### Calculated transverse speed of sound and minimum direct gap of crystals that contain sulfur

The table lists 10 crystals that contain sulfur with their transverse speed of sound and minimum direct gap. All values were calculated with PBEsol in CP2K 2026.2.

\begin{tabular}{lrrr}
\hline
crystal & structure & transverse speed of sound (km/s) & minimum direct gap (eV) \\
\hline
SrAg2S2 & I4\_1/amd & 1.783 & 1.9 \\
CdPb2S3 & P-3m1 & 1.926 & 0.6 \\
Hf2P2S & P-3m1 & 2.099 & 0.9 \\
CdCuAgSiS4 & I-4 & 2.296 & 0.7 \\
HfSO & P2\_13 & 2.752 & 3.5 \\
RbYS2 & R-3m & 2.819 & 2.8 \\
KYS2 & R-3m & 3.112 & 2.9 \\
LiYS2 & R-3m & 3.177 & 2.8 \\
Sc2AlGaS5O & Cm & 3.333 & 0.6 \\
FeS2 & Pnnm & 5.263 & 1.2 \\
\hline
\end{tabular}

At the top of the range in transverse speed of sound is FeS2, with 5.263 km/s. At the bottom is SrAg2S2, with 1.783 km/s. Here the minimum direct gap and the transverse speed of sound seem unrelated. Neither tracks the other in a clear way.